# Fermi velocity and density of states near the Fermi level of crystals of the CsCl type

The Fermi velocity and density of states near the Fermi level given here for 10 crystals of the CsCl type were obtained by calculation, using r2SCAN as implemented in GPAW 26.7.0. Before these calculations, all structures were relaxed with a different method, PBEsol. Unlike the other columns, the mean atomic mass was not calculated but taken from the formula of each crystal.

```
crystal  mean Fermi velocity (×10⁵ m/s)  mean atomic mass (u)  DOS within 0.2 eV of the Fermi level (states/eV per atom)
AlCu                                9.1                  45.3                                                        0.3
LiPd                                8.7                  56.7                                                        0.3
CoGe                                8.1                  65.8                                                        0.2
GaNi                                7.2                  64.2                                                        0.4
BaHg                                7.1                 169.0                                                        0.7
AlRh                                6.2                  64.9                                                        0.2
YRh                                 5.3                  95.9                                                        0.5
HfW                                 5.3                 181.2                                                        1.5
CoPt                                4.6                 127.0                                                        0.8
InRh                                4.2                 108.9                                                        0.6
```

- As a general tendency, the mean atomic mass is lower where the Fermi velocity is higher.
- BaHg and YRh go against this tendency. The Fermi velocity of BaHg (7.1 ×10⁵ m/s) is higher than that of YRh (5.3 ×10⁵ m/s), yet its mean atomic mass (169.0 u) is higher than the mean atomic mass of YRh (95.9 u).
- The same kind of exception appears for HfW and InRh. Although HfW has the higher Fermi velocity, with 5.3 ×10⁵ m/s against 4.2 ×10⁵ m/s, the mean atomic mass of HfW is higher, at 181.2 u compared with 108.9 u for InRh.
- Averaged over the 3 crystals that contain rhodium, the Fermi velocity is 5.2 ×10⁵ m/s. For the remaining crystals the mean is 7.2 ×10⁵ m/s.